### Crystals of space group C2/m that contain oxygen: band gaps

For 9 crystals of space group C2/m that contain oxygen, I calculated band gaps with revTPSS in VASP, and the table collects them. The crystal structures had been relaxed with PBEsol before these calculations. Keep in mind that the mean atomic mass is simply worked out from the formula. Calculations like these do not show whether all of these crystals can actually be made, and some exist only on paper.

```
crystal,band gap (eV),mean atomic mass (u)
Y2Hf2O7,4.572,59
In3Cu5O4,0.000,61
FeH4Cl2O2,0.391,18
GeSn3O8,1.088,46
NaCrO2,1.911,27
Hf2In2O7,2.800,64
CrAuO2,0.839,70
BaMoP2O8,0.000,35
Li4HgGeO4,0.000,36
```

There's no obvious connection between mean atomic mass and band gap in these numbers.